For 7 crystals that contain aluminium, we calculated the longitudinal speed of sound, elastic constant C33 and density with SevenNet-l3i5, using SevenNet, and gathered the results in the table.

| crystal | longitudinal speed of sound (km/s) | C33 (GPa) | density (g/cm³) |
|---|---|---|---|
| RbAlSiO4 (P6_3) | 6.1 | 187.56 | 3.10 |
| Zr3Al3PdRh2 (P-62m) | 4.9 | 129.27 | 6.99 |
| Al5Co (I4/mcm) | 6.4 | 195.40 | 3.45 |
| Al4CoNiRu2 (I4/mmm) | 6.3 | 254.45 | 6.90 |
| YAlIn2O6 (R3) | 6.3 | 183.29 | 6.01 |
| LaYAl2O6 (P4/mmm) | 7.7 | 320.76 | 5.87 |
| YAlO3 (P3m1) | 5.7 | 59.24 | 4.32 |

The longitudinal speed of sound generally follows the elastic constant C33. Crystals with a higher elastic constant C33 mostly show a higher longitudinal speed of sound, even if not all of them do. Compare RbAlSiO4 with YAlIn2O6. RbAlSiO4 has a higher elastic constant C33, 187.56 GPa against 183.29 GPa, and still its longitudinal speed of sound, at 6.1 km/s, is lower than that of YAlIn2O6, at 6.3 km/s. LaYAl2O6 has the highest elastic constant C33 in the table, at 320.76 GPa, and YAlO3 the lowest, at 59.24 GPa.